**Crystals of space group P6_3/mmc: longitudinal speed of sound and elastic constant C12**

The longitudinal speed of sound and elastic constant C12 shown for these 10 crystals of space group P6_3/mmc come from PET-OMat-S calculations run in UPET 0.3.1.

| crystal | longitudinal speed of sound (km/s) | C12 (GPa) |
|---|---|---|
| Al3Rh | 6.373 | 137 |
| Ti4SiN3 | 8.896 | 134 |
| Cr4AlN3 | 7.339 | 133 |
| Hf4AlN3 | 5.415 | 111 |
| Nb2BP | 7.563 | 105 |
| ScGa3C3 | 7.223 | 93 |
| SrRhAs | 4.046 | 88 |
| TiAs | 5.979 | 74 |
| Ge | 4.591 | 31 |
| ScInS2 | 4.500 | 26 |

The highest longitudinal speed of sound is found for Ti4SiN3 and the lowest for SrRhAs, with 8.896 km/s and 4.046 km/s. Where the longitudinal speed of sound is higher, the elastic constant C12 is usually higher as well. Compared with Al3Rh, Nb2BP has the higher longitudinal speed of sound (7.563 km/s against 6.373 km/s) and still the lower elastic constant C12 (105 GPa against 137 GPa). Likewise, ScGa3C3 does not follow the tendency relative to Hf4AlN3. Its longitudinal speed of sound is higher (7.223 km/s against 5.415 km/s), and its elastic constant C12 is nevertheless lower (93 GPa against 111 GPa). A mean longitudinal speed of sound of 7.217 km/s holds for the 3 crystals that contain nitrogen, and one of 5.754 km/s for the others.